We calculated the product of resistivity and mean free path, formation energy and Drude plasma energy of 10 crystals of four elements. The method was PBEsol. The calculations ran in VASP.

| crystal | resistivity × mean free path (×10⁻¹⁶ Ω m²) | formation energy (eV/atom) | Drude plasma energy (eV) |
|---|---|---|---|
| TiNbPC (R3m) | 17.0 | −0.891 | 3.4 |
| TiTaV2Ge2 (P4mm) | 15.1 | −0.535 | 3.7 |
| LuFe2B2C (I4/mmm) | 13.2 | −0.402 | 4.0 |
| TiAlCoRh (Pmmm) | 11.9 | −0.726 | 4.0 |
| TaWMoAs3 (P3m1) | 13.3 | −0.255 | 4.3 |
| CoNi3SiGe (P3m1) | 10.6 | −0.425 | 4.6 |
| MnFeCoNi (Pmm2) | 7.0 | 0.005 | 4.7 |
| LuNi2GeB2 (I4/mmm) | 12.6 | −0.147 | 4.8 |
| Hf2TaC2N (P-3m1) | 11.5 | −1.288 | 5.9 |
| InAuPtSn (P3m1) | 10.1 | −0.392 | 7.0 |

The highest Drude plasma energy in the table belongs to InAuPtSn, at 7.0 eV. The lowest belongs to TiNbPC, at 3.4 eV. As a rule, a larger product of resistivity and mean free path goes with a lower Drude plasma energy in this table.

The tendency does not hold for LuNi2GeB2 and CoNi3SiGe. The product of resistivity and mean free path of LuNi2GeB2 is 12.6 ×10⁻¹⁶ Ω m², that of CoNi3SiGe is 10.6 ×10⁻¹⁶ Ω m². The Drude plasma energy of LuNi2GeB2 is 4.8 eV, that of CoNi3SiGe is 4.6 eV, so it is higher for LuNi2GeB2. Hf2TaC2N and MnFeCoNi are another exception. Hf2TaC2N has the larger product of resistivity and mean free path, with 11.5 ×10⁻¹⁶ Ω m² against 7.0 ×10⁻¹⁶ Ω m². Yet its Drude plasma energy of 5.9 eV is higher than that of MnFeCoNi, which is 4.7 eV. 3 crystals in the table contain titanium. Their mean Drude plasma energy is 3.7 eV. The mean for the others is 5.0 eV.